Here are 8 crystals of space group P2/c that contain oxygen with their lattice parameter c and formation energy. None of these numbers were measured. They come from SevenNet-l3i5 calculations run in SevenNet.

```
crystal,c (Å),formation energy (eV/atom)
LuTaO4,5.25,-3.2907
HfTiO4,5.78,-3.2867
LaNbO4,5.54,-3.0918
YNbO4,5.38,-3.0841
ScNbO4,5.16,-3.0055
TaGaO4,5.03,-2.4116
TaInO4,5.23,-2.3533
AlGaCu2O4,5.09,-1.7028
```

Sort the crystals by formation energy, and the lattice parameter c mostly falls as you go. Not every crystal fits. LaNbO4 has a higher formation energy than LuTaO4, -3.0918 eV/atom against -3.2907 eV/atom. Yet its lattice parameter c is larger, 5.54 Å against 5.25 Å. The formation energy drops steadily in the series ScNbO4 -3.0055 eV/atom, YNbO4 -3.0841 eV/atom, LaNbO4 -3.0918 eV/atom. Each step replaces one element with the next one down the same group.